## Crystals of three elements: volume per atom and formation energy

For this exercise, 9 crystals of three elements were calculated with PBEsol in ABINIT 10.8.3, and the table gives their volume per atom and formation energy.

| crystal | structure | volume per atom (Å³) | formation energy (eV/atom) |
|---|---|---|---|
| ZrGeO4 | P4/nbm | 10.24 | −2.6157 |
| TaVO5 | I4mm | 16.83 | −2.4497 |
| NbGaO4 | P2/c | 10.58 | −2.3982 |
| Hf3TaN4 | P4/mmm | 11.13 | −1.7300 |
| SiC2O6 | C222 | 9.81 | −1.4243 |
| HfAl2Ru3 | P-3m1 | 14.36 | −0.6996 |
| Al2GaP3 | Imm2 | 20.42 | −0.5194 |
| Al2CoCu | Heusler | 12.02 | −0.3876 |
| Ta2CrC3 | P-3m1 | 10.17 | −0.3854 |

If we sort the crystals by volume per atom, the formation energy goes up and down without a clear pattern. The formation energy ranges from −2.6157 eV/atom for ZrGeO4 up to −0.3854 eV/atom for Ta2CrC3.